**Crystals that contain tin: longitudinal speed of sound and mean nearest-neighbour distance**

Each of the 14 crystals that contain tin below appears with its longitudinal speed of sound and mean nearest-neighbour distance, computed with LDA in SIESTA.

| crystal | structure | longitudinal speed of sound (km/s) | mean nearest-neighbour distance (Å) |
|---|---|---|---|
| Si5Sn | P3m1 | 6.60 | 2.3761 |
| GeSnPb2 | P-4m2 | 2.96 | 2.7866 |
| SnPbC2 | P-4m2 | 4.94 | 2.2090 |
| SnSiO4 | F-43m | 7.10 | 1.6616 |
| Mg2Sn | antifluorite | 4.89 | 2.8969 |
| SnSO | Imma | 4.67 | 2.2589 |
| Sn2TeSe | R-3m | 3.91 | 3.0206 |
| MgZnSn2O6 | R3 | 6.53 | 2.0234 |
| GeSn | Pmma | 4.10 | 2.5866 |
| SiSn | P6_3mc | 5.06 | 2.5808 |
| CoSn | P6/mmm | 5.41 | 2.5658 |
| SnTe | rock salt | 3.79 | 3.1349 |
| Si6SnPb | R3m | 5.39 | 2.4349 |
| SiSn | P3m1 | 4.99 | 2.5461 |

Crystals with a higher longitudinal speed of sound mostly have a smaller mean nearest-neighbour distance. One case against the tendency: SiSn (P6_3mc), with a higher longitudinal speed of sound than SnSO (5.06 km/s against 4.67 km/s), has a mean nearest-neighbour distance of 2.5808 Å, which is larger than the 2.2589 Å of SnSO.

The 3 crystals that contain oxygen have a mean longitudinal speed of sound of 6.10 km/s, while the others average 4.73 km/s. Among these crystals, the highest longitudinal speed of sound belongs to SnSiO4, at 7.10 km/s, and the lowest to GeSnPb2, at 2.96 km/s.